**Distance to the site's neighbours and change in volume per atom of point defects in crystals that contain bismuth**

The table below holds distance to the site's neighbours and change in volume per atom for 11 point defects in crystals that contain bismuth. All values were calculated with PET-OMat-S using UPET.

```
crystal	crystal structure	defect	mean distance to neighbours (Å)	change in volume (%)
NbBiO4	Pnna	N-doped, cell of 48 atoms	1.86	0.17
FeRuBi2O6	R3	Pt-doped, cell of 40 atoms	2.05	0.35
Hf4BiAsP2	P-6m2	Ta-doped, cell of 32 atoms	2.47	-0.56
AlInBiAs	R3m	Ge-doped, cell of 28 atoms	2.61	-0.02
Zr2Co2BiSb	R3m	Pb-doped, cell of 24 atoms	2.70	0.04
PtBi2	Pa-3	12.5% Ag	2.94	1.29
AlCdBiTe	R3m	Br-doped, cell of 28 atoms	3.05	1.46
LuBi	rock salt	25% Hf	3.08	-4.08
La4Bi3	I-43d	8.33% Mg	3.47	0.08
YBi2ClO4	P4/mmm	Br-doped, cell of 32 atoms	3.66	1.04
RbBi2	cubic Laves	25% K	4.03	-0.44
```

Change in volume per atom and distance to the site's neighbours show no consistent trend here. Range of distance to the site's neighbours: from 1.86 Å for N-doped NbBiO4 to 4.03 Å for RbBi2 with 25% K.